# Computed electron affinity, minimum direct gap and ionisation energy across films with (110) faces

This page gives calculated electron affinity, minimum direct gap and ionisation energy for 7 films with (110) faces. The calculations were done in PySCF 2.15.1 at the PBE+D3 level. The crystal structures had been relaxed with PBEsol before these calculations.

| crystal | crystal structure | film | electron affinity (eV) | minimum direct gap (eV) | ionisation energy (eV) |
|---|---|---|---|---|---|
| InP(110) | – | 8 Å, P at the surface | 4.0 | 1.33 | 5.3 |
| LiCl(110) | rock salt | 10.7 Å | 1.6 | 5.20 | 6.8 |
| GaP(110) | zinc blende | 7.7 Å | 4.1 | 1.86 | 5.4 |
| InAs(110) | – | 9 Å, As at the surface | 4.0 | 0.90 | 4.9 |
| In2SbP(110) | – | 8 Å, Sb at the surface | 3.7 | 0.72 | 4.2 |
| In2SbAs(110) | – | 9 Å, Sb at the surface | 3.7 | 0.67 | 4.4 |
| RbBr(110) | CsCl type | 17.3 Å | 1.5 | 3.76 | 5.3 |

There is a rough trend that the ionisation energy is higher where the minimum direct gap is larger. The trend breaks for In2SbP(110) and In2SbAs(110). In2SbP(110) has a minimum direct gap of 0.72 eV and In2SbAs(110) one of 0.67 eV, yet the ionisation energy is 4.2 eV for In2SbP(110) and 4.4 eV for In2SbAs(110), so lower for In2SbP(110).

Looking at the 4 crystals that contain indium, their minimum direct gap averages 0.91 eV. The other crystals average 3.61 eV. LiCl(110) comes out with the largest minimum direct gap, at 5.20 eV, while In2SbAs(110) has the smallest minimum direct gap, at 0.67 eV.